**Table of lattice parameter c and band gap for crystals of space group P-62m**

In the following table you will find 7 crystals of space group P-62m together with their lattice parameter c and band gap. All of these numbers were calculated with PBE+D3(BJ) in CP2K 2026.2.

```
crystal  c (Å)  band gap (eV)
CaCdGe    4.44          0.000
CaCdSb    4.50          0.000
CaCdSn    4.65          0.000
BaCl2     4.68          4.696
NaS       5.28          0.771
CaAgAs    4.24          0.000
K5AgSe3   4.69          1.179
```

- On the whole, the band gap is larger where the lattice parameter c is larger, though not in every case.
- Compare NaS with BaCl2. Although NaS has the larger lattice parameter c, 5.28 Å against 4.68 Å, its band gap of 0.771 eV is smaller than that of BaCl2, 4.696 eV.
- A similar lattice parameter c does not guarantee a similar band gap. BaCl2 has 4.68 Å and K5AgSe3 has 4.69 Å, but their band gaps are 4.696 eV and 1.179 eV.
- The 4 crystals that contain calcium have a mean lattice parameter c of 4.46 Å, the others one of 4.88 Å.
- Of all the crystals here, NaS has the largest lattice parameter c (5.28 Å), while CaAgAs has the smallest (4.24 Å).